Calculated electron affinity and minimum direct gap of films that contain tellurium

I calculated the electron affinity and minimum direct gap of 18 films that contain tellurium with HSE06@PBE in GPAW and list the results in the table below. For the crystal structures, I relied on a prior relaxation performed with PBE.

```
crystal	crystal structure	film	electron affinity (eV)	minimum direct gap (eV)
KNaTe(001)	Pnma	9.4 Å	1.52	2.47
Li6TeO6(10-11)	R-3	5.0 Å	1.77	4.30
BeTe(11-20)	wurtzite	16.0 Å	2.70	2.93
Mg3Te2Se(10-10)	P6_3mc	3.9 Å	2.80	3.40
SrTe2(001)	Pa-3	4.0 Å	2.82	2.25
Cd4Te3Se(010)	Cm	4.6 Å	3.29	2.83
TlAgTe(010)	Pnma	9.9 Å	3.38	1.81
ZnCd3Te2Se2(010)	Cm	4.4 Å	3.39	2.72
SnPbTeS(11-20)	R3m	8.8 Å	3.44	1.56
Zn2CdTe3(11-20)	P3m1	8.9 Å	3.46	2.29
Zn3Te2S(010)	Cm	12.6 Å	3.55	2.21
LiInTe2(110)	I-42d	6.9 Å	3.58	2.38
GeSnTeS(11-20)	R3m	8.3 Å	3.74	1.48
ZnBeTeS(11-20)	R3m	5.9 Å	3.78	2.23
CdTe(110)	zinc blende	11.7 Å	3.83	1.87
ZnCdHgTe3(010)	–	9 Å, Te at the surface	3.83	1.72
Pb3Te2Se(10-10)	P-3m1	15.8 Å	3.86	1.10
Zn3Te2O(10-10)	–	11 Å, O at the surface	4.39	1.28
```

At the upper end of the minimum direct gap values lies Li6TeO6(10-11) with 4.30 eV. At the lower end lies Pb3Te2Se(10-10) with 1.10 eV. As a rule, though not without exceptions, the crystals with a larger electron affinity are those whose minimum direct gap is smaller. Compare LiInTe2(110) and TlAgTe(010). The electron affinity of LiInTe2(110) is larger (3.58 eV against 3.38 eV), but its minimum direct gap is larger (2.38 eV against 1.81 eV), contrary to the tendency.